Listed below are 17 films with (11-20) faces together with their mean nearest-neighbour distance and surface energy. These quantities were computed at the PET-OMAD-S level, and UPET was used for all calculations.

```
crystal            crystal structure    film  mean nearest-neighbour distance (Å)  surface energy (J/m²)
Pb3TeSeS(11-20)                 P3m1   4.3 Å                                2.797                  0.251
SnPb4Se5(11-20)                 R-3m   4.3 Å                                2.796                  0.258
Ti(11-20)                        hcp   5.9 Å                                2.734                  2.007
Ga2InBiSb2(11-20)               P3m1   8.9 Å                                2.689                  0.408
CuAuSn2(11-20)                 P-3m1   6.3 Å                                2.638                  0.847
CdSn2As2(11-20)                 R-3m   4.0 Å                                2.620                  0.495
Al2SbAs(11-20)                   R3m  12.6 Å                                2.502                  0.608
AlGa4As5(11-20)                  R3m   4.0 Å                                2.406                  0.581
GaAs(11-20)                 wurtzite   4.1 Å                                2.404                  0.534
AlGa2P3(11-20)                  P3m1   5.8 Å                                2.331                  0.968
Zn2SeS(11-20)                    R3m   5.8 Å                                2.301                  0.463
Be(11-20)                        hcp  13.6 Å                                2.188                  2.333
HfTiCN(11-20)                    R3m   9.4 Å                                2.080                  3.343
HfWN2(11-20)                   P-6m2   5.8 Å                                2.077                  2.403
SnGeSiC(11-20)                   R3m   7.4 Å                                2.050                  1.188
ScB2(11-20)                   P6/mmm   7.8 Å                                1.962                  3.126
GaAl3N4(11-20)                  P3m1   4.7 Å                                1.837                  2.282
```

A larger mean nearest-neighbour distance is generally accompanied by a lower surface energy, although the trend is not strict. A deviation is observed for Ti(11-20) compared with Zn2SeS(11-20). Its mean nearest-neighbour distance is larger (2.734 Å against 2.301 Å), but its surface energy (2.007 J/m²) is higher than that of Zn2SeS(11-20) (0.463 J/m²). Among the crystals considered, HfTiCN(11-20) has the highest surface energy, at 3.343 J/m², while the lowest surface energy, 0.251 J/m², is obtained for Pb3TeSeS(11-20).